We calculated the density and volume per atom of 14 crystals that contain tellurium with PBE+D3(BJ), running the calculations in VASP 6.6.1. The table gathers the results. Unlike the other values, the mean atomic mass is simply worked out from the formula of each crystal.

```json
[
  {"crystal": "Hg2TeSe", "structure": "R3m", "density (g/cm³)": 7.80, "volume per atom (Å³)": 32.330, "mean atomic mass (u)": 151.9},
  {"crystal": "BiSb5Te6", "structure": "P3m1", "density (g/cm³)": 6.95, "volume per atom (Å³)": 31.508, "mean atomic mass (u)": 131.9},
  {"crystal": "Bi8TeSe3", "structure": "P3m1", "density (g/cm³)": 9.07, "volume per atom (Å³)": 31.066, "mean atomic mass (u)": 169.7},
  {"crystal": "InSbTe3", "structure": "Cm", "density (g/cm³)": 6.67, "volume per atom (Å³)": 30.846, "mean atomic mass (u)": 123.9},
  {"crystal": "GaTlTeSe", "structure": "P-6m2", "density (g/cm³)": 6.58, "volume per atom (Å³)": 30.317, "mean atomic mass (u)": 120.2},
  {"crystal": "Hg4TeSe2S", "structure": "P3m1", "density (g/cm³)": 7.74, "volume per atom (Å³)": 30.030, "mean atomic mass (u)": 140.0},
  {"crystal": "Bi4Sb4Te6Se5S", "structure": "Pm", "density (g/cm³)": 7.07, "volume per atom (Å³)": 29.534, "mean atomic mass (u)": 125.8},
  {"crystal": "ZrTe2", "structure": "Pa-3", "density (g/cm³)": 6.52, "volume per atom (Å³)": 29.416, "mean atomic mass (u)": 115.5},
  {"crystal": "TeSe5", "structure": "P2", "density (g/cm³)": 5.67, "volume per atom (Å³)": 25.517, "mean atomic mass (u)": 87.1},
  {"crystal": "WMo3Te7S", "structure": "Pm", "density (g/cm³)": 8.20, "volume per atom (Å³)": 23.562, "mean atomic mass (u)": 116.4},
  {"crystal": "Ta4TeSe7", "structure": "P3m1", "density (g/cm³)": 8.98, "volume per atom (Å³)": 21.649, "mean atomic mass (u)": 117.0},
  {"crystal": "Mo4Te3Se5", "structure": "P3m1", "density (g/cm³)": 7.54, "volume per atom (Å³)": 21.320, "mean atomic mass (u)": 96.8},
  {"crystal": "Pt3TeSe5", "structure": "Cm", "density (g/cm³)": 9.97, "volume per atom (Å³)": 20.493, "mean atomic mass (u)": 123.1},
  {"crystal": "WMo3TeSe7", "structure": "P3m1", "density (g/cm³)": 7.85, "volume per atom (Å³)": 20.309, "mean atomic mass (u)": 96.0}
]
```

Start by finding the ends of the range. Hg2TeSe has the largest volume per atom in the table, 32.330 Å³, and WMo3TeSe7 has the smallest volume per atom, 20.309 Å³. Sort the rows by mean atomic mass and the volume per atom mostly climbs along with it, so a higher mean atomic mass usually means a larger volume per atom. Not every pair follows this rule. Pt3TeSe5 has a higher mean atomic mass than ZrTe2 (123.1 u against 115.5 u), yet its volume per atom is smaller: 20.493 Å³ against 29.416 Å³. InSbTe3 and Pt3TeSe5 have nearly the same mean atomic mass, 123.9 u and 123.1 u, but clearly different volume per atom: 30.846 Å³ against 20.493 Å³.